**Films with (11-20) faces that contain hafnium: calculated surface energy and density of states near the Fermi level**

The table below lists the surface energy and density of states near the Fermi level of 8 films with (11-20) faces that contain hafnium, calculated with PBEsol in VASP.

| crystal | crystal structure | film | surface energy (J/m²) | DOS within 0.2 eV of the Fermi level (states/eV per atom) |
|---|---|---|---|---|
| Zr3Hf(11-20) | P-6m2 | 6.4 Å | 1.89 | 1.440 |
| HfTa(11-20) | R-3m | 9.1 Å | 2.06 | 1.310 |
| HfMoN2(11-20) | P-6m2 | 4.5 Å | 1.86 | 0.588 |
| ZrHfCO(11-20) | R3m | 6.5 Å | 2.88 | 0.556 |
| HfN(11-20) | wurtzite | 3.5 Å | 1.07 | 0.478 |
| ZrHf3N4(11-20) | R-3m | 6.4 Å | 3.05 | 0.437 |
| Hf2Ti2C3N(11-20) | R-3m | 6.3 Å | 3.42 | 0.399 |
| Hf2CrCN2(11-20) | P3m1 | 9.5 Å | 3.10 | 0.294 |

Crystals with a higher surface energy tend to have a lower density of states near the Fermi level, though not without exceptions. HfTa(11-20) goes against the trend when set beside HfN(11-20). Its surface energy is higher, 2.06 J/m² against 1.07 J/m², while its density of states near the Fermi level is higher, 1.310 states/eV per atom against 0.478 states/eV per atom. Among the crystals that contain nitrogen, 5 in number, the mean density of states near the Fermi level is 0.439 states/eV per atom, against 1.102 states/eV per atom among the others.